## Fermi velocity, lattice parameter a and density of states near the Fermi level of crystals of space group Pmmm that contain ruthenium

Using GPAW 26.7.0 and PBE, we calculated the Fermi velocity, lattice parameter a and density of states near the Fermi level of 6 crystals of space group Pmmm that contain ruthenium, and the table that follows lists them for each crystal.

| crystal | mean Fermi velocity (×10⁵ m/s) | a (Å) | DOS within 0.2 eV of the Fermi level (states/eV per atom) |
|---|---|---|---|
| MnPdPtRu | 3.31 | 3.838 | 1.113 |
| TaCoRhRu | 3.67 | 3.780 | 0.954 |
| HfRu2W | 3.62 | 3.051 | 1.052 |
| NbCoRuMo | 4.30 | 3.717 | 1.100 |
| MnRu3 | 3.91 | 2.675 | 1.108 |
| NbCoNiRu | 3.11 | 3.712 | 0.856 |

As for the lattice parameter a, the two ends of the range are marked by MnPdPtRu with 3.838 Å and by MnRu3 with 2.675 Å. If you compare the lattice parameter a with the Fermi velocity, you will not find a consistent pattern in this table. NbCoRuMo and NbCoNiRu have nearly equal lattice parameters a, 3.717 Å and 3.712 Å, yet quite different Fermi velocities, 4.30 ×10⁵ m/s and 3.11 ×10⁵ m/s. Whether all of these crystals can be made is not something these calculations reveal, and some exist only on paper.